# Calculated surface energy and mean nearest-neighbour distance of films with (11-20) faces that contain germanium

Here we summarize PBE calculations in the unnamed code of the surface energy and mean nearest-neighbour distance for 8 films with (11-20) faces that contain germanium.

| crystal | crystal structure | film | surface energy (J/m²) | mean nearest-neighbour distance (Å) |
|---|---|---|---|---|
| Zn3GeO4(11-20) | R3m | 6.8 Å | 0.45 | 1.91 |
| LiSiGe(11-20) | R3m | 11.6 Å | 0.82 | 2.48 |
| GeSn4C3(11-20) | P3m1 | 9.4 Å | 0.79 | 2.23 |
| SiGeSn3C3(11-20) | R3m | 3.6 Å | 0.44 | 1.93 |
| KNaGe7(11-20) | P3m1 | 6.3 Å | 0.28 | 2.68 |
| Si3GeSnC3(11-20) | P3m1 | 5.1 Å | 1.02 | 1.92 |
| Ge2PbC(11-20) | P-6m2 | 9.8 Å | 0.52 | 2.13 |
| YAuGe(11-20) | P6_3mc | 6.7 Å | 1.23 | 2.77 |

Of all the crystals listed, YAuGe(11-20) has the largest mean nearest-neighbour distance (2.77 Å) and Zn3GeO4(11-20) the smallest (1.91 Å). Across the table, the surface energy does not follow the mean nearest-neighbour distance in any obvious way. The crystals Zn3GeO4(11-20) and Si3GeSnC3(11-20) have nearly the same mean nearest-neighbour distance, 1.91 Å and 1.92 Å, but clearly different values of surface energy, 0.45 J/m² and 1.02 J/m².